Band gaps of crystals that contain selenium

I ran r2SCAN+D3(BJ) calculations in VASP for 13 crystals that contain selenium, and the table collects their band gaps. Structure relaxation was done earlier with LDA, and I kept those structures here. The mean atomic mass needs no calculation and follows directly from each formula.

```
crystal     structure  mean atomic mass (u)  band gap (eV)
Pb4Te3Se        P-43m                 161.3            0.5
Hg4Te3Se        P-43m                 158.0            0.0
Hg6Te2SeS3       P3m1                 136.2            0.0
Cd4Te3Se        P-43m                 113.9            1.2
Cd2TeSe          P3m1                 107.8            0.8
In2Se           Pn-3m                 102.9            0.0
Ag2Se           Pn-3m                  98.2            1.9
Cd6Te2SeS3       P3m1                  92.1            0.5
Zn4Te3Se        P-43m                  90.4            1.7
Mg4Te3Se        P-43m                  69.9            2.8
Cu2Se           Pn-3m                  68.7            1.9
Zn6Te2SeS3       P3m1                  68.6            1.0
Mg6Te2SeS3       P3m1                  48.0            2.1
```

As a rule, the larger the band gap, the lower the mean atomic mass, although the trend is not strict. One exception is Cd4Te3Se: its band gap is larger than that of Cd6Te2SeS3 (1.2 eV against 0.5 eV), yet its mean atomic mass is higher (113.9 u against 92.1 u). In the series Zn4Te3Se 1.7 eV, Cd4Te3Se 1.2 eV, Hg4Te3Se 0.0 eV, only one element changes, moving down its group, and the band gap goes down every time.